**Values of Debye temperature and volume per atom for a set of crystals that contain vanadium**

All values in the table come from PET-OMAD-S calculations in UPET, and they cover the Debye temperature and volume per atom of 11 crystals that contain vanadium.

\begin{tabular}{lrr}
\hline
crystal & elastic Debye temperature (K) & volume per atom (Å³) \\
\hline
Ti3VCN (Imm2) & 648 & 12.2 \\
VInO4 (Cmcm) & 414 & 13.6 \\
VWSi4 (Cmmm) & 633 & 13.0 \\
TaV5CN5 (P3m1) & 690 & 8.9 \\
Ti3V3GaGe (R3) & 384 & 14.3 \\
HfTiVN3 (P-3m1) & 617 & 9.7 \\
V4AsPC2 (P-3m1) & 688 & 11.2 \\
VRh12Sb3 (Im-3m) & 407 & 14.5 \\
Ta2Nb2VN5 (C2/m) & 502 & 10.1 \\
HfV2SiC4 (P3m1) & 499 & 11.9 \\
Ta2NbV2C5 (Imm2) & 591 & 10.1 \\
\hline
\end{tabular}

Of all the crystals here, VRh12Sb3 has the largest volume per atom (14.5 Å³) and TaV5CN5 the smallest (8.9 Å³). There is a tendency for a larger volume per atom to come with a lower Debye temperature. Against this, Ti3VCN has a larger volume per atom than Ta2Nb2VN5 (12.2 Å³ against 10.1 Å³), while its Debye temperature is higher: 648 K against 502 K. Taking the 3 crystals that contain tantalum, the mean volume per atom is 9.7 Å³, against 12.6 Å³ for the rest.